For this table we calculated the density and volume per atom of 13 crystals of three elements, using LDA as implemented in JDFTx 1.7.0. Unlike the other columns, the mean atomic mass is worked out from the formula alone.

| crystal | structure | mean atomic mass (u) | density (g/cm³) | volume per atom (Å³) |
|---|---|---|---|---|
| MnH2O2 | P-3m1 | 17.79 | 3.66 | 8.1 |
| NaMgF3 | cubic perovskite | 20.86 | 3.08 | 11.2 |
| BaLiF3 | cubic perovskite | 40.25 | 5.67 | 11.8 |
| KMgF3 | cubic perovskite | 24.08 | 3.35 | 11.9 |
| KMnF3 | cubic perovskite | 30.21 | 3.65 | 13.7 |
| Nb2AlC | P6_3/mmc | 56.20 | 6.66 | 14.0 |
| CaHCl | P4/nmm | 25.51 | 2.78 | 15.2 |
| CsCdF3 | cubic perovskite | 60.46 | 5.98 | 16.8 |
| ZnSiP2 | I-42d | 38.85 | 3.56 | 18.1 |
| BaHCl | P4/nmm | 57.93 | 4.48 | 21.5 |
| SrHI | P4/nmm | 71.84 | 5.08 | 23.5 |
| BaBrF | P4/nmm | 78.74 | 5.56 | 23.5 |
| CsPbBr3 | cubic perovskite | 115.96 | 5.03 | 38.3 |

Crystals with a higher mean atomic mass tend to have a higher density as well, though not in every case. An example that goes the other way: the mean atomic mass of CsPbBr3 (115.96 u) is higher than that of Nb2AlC (56.20 u), and still CsPbBr3 has a lower density, 5.03 g/cm³ compared with 6.66 g/cm³.

The atoms in CsPbBr3 take up 38.3 Å³ each and those in Nb2AlC take up 14.0 Å³. That difference is what makes CsPbBr3 less dense, even with its heavier atoms. CaHCl likewise does not follow the tendency when set against MnH2O2. With 25.51 u, its mean atomic mass is higher than the 17.79 u of MnH2O2, while its density is lower, at 2.78 g/cm³ compared with 3.66 g/cm³. The density of CaHCl is lower than that of MnH2O2 even though its atoms are heavier. The reason is the volume per atom, which is 15.2 Å³ for CaHCl and 8.1 Å³ for MnH2O2.